Density of states near the Fermi level and substitution energy of point defects in crystals that contain copper

The table below lists the density of states near the Fermi level and substitution energy of 15 point defects in crystals that contain copper. All values were calculated with PBE using GPAW.

```
crystal,crystal structure,defect,DOS within 0.4 eV of the Fermi level (states/eV per atom),substitution energy (eV)
TaCuS2,P6_3mc,"Zr-doped, cell of 32 atoms",0.10,-1.38
Al5CuW2,Cmmm,"Li-doped, +1.6% biaxial strain in the (110) plane, cell of 32 atoms",0.19,0.25
MgCu4Sn,F-43m,"Bi-doped, cell of 24 atoms",0.20,0.57
KCu4As2,R-3m,"Zn-doped, cell of 28 atoms",0.25,0.93
SrCu2Sb2,Cmme,"Ag-doped, cell of 30 atoms",0.28,0.16
YCuAs2,P4/nmm,"Si-doped, cell of 32 atoms",0.29,1.01
CuAgAs2Te2,Pmn2_1,"Br-doped, cell of 24 atoms",0.30,-0.03
CuAu,P4/mmm,"Ni-doped, cell of 32 atoms",0.35,0.27
Al6Cu2Ru,P-3m1,"Pd-doped, cell of 36 atoms",0.36,-1.12
AlCu,R-3m,"Fe-doped, cell of 32 atoms",0.38,0.26
MgCu2,cubic Laves,"Ni-doped, cell of 24 atoms",0.39,-0.07
Al4CuRh,I422,"Cd-doped, cell of 24 atoms",0.42,0.79
Cu3Pt,Cu3Au type,"Rh-doped, cell of 32 atoms",0.50,0.67
GaCuTe2,R-3m,"Co-doped, cell of 28 atoms",0.52,-0.09
Hf2Cu,I4/mmm,"Zr-doped, cell of 27 atoms",0.61,0.02
```

Of all the crystals listed, Zr-doped Hf2Cu has the highest density of states near the Fermi level, at 0.61 states/eV per atom. The lowest density of states near the Fermi level belongs to Zr-doped TaCuS2, at 0.10 states/eV per atom. The density of states near the Fermi level and the substitution energy seem to vary independently of each other in this table.

The defects are neutral, and their energies refer to atoms exchanged with the pure elements.